What follows is a table of 7 crystals with the rock-salt structure together with their lattice parameter a and density. The values are not measured but calculated, using revPBE+D4 as implemented in the unnamed plane-wave code.

```
crystal  a (Å)  density (g/cm³)
ZrC       4.68             6.69
HfC       4.63            12.78
SrO       5.18             4.94
KBr       6.72             2.60
ScAs      5.42             5.01
TiC       4.30             5.02
TaN       4.39            15.34
```

The density and the lattice parameter a tend to run in opposite directions: where the density is higher, the lattice parameter a is mostly smaller. The tendency does not hold everywhere. Compared with TiC, HfC has the higher density (12.78 g/cm³ against 5.02 g/cm³) but a lattice parameter a that is larger, 4.63 Å against 4.30 Å.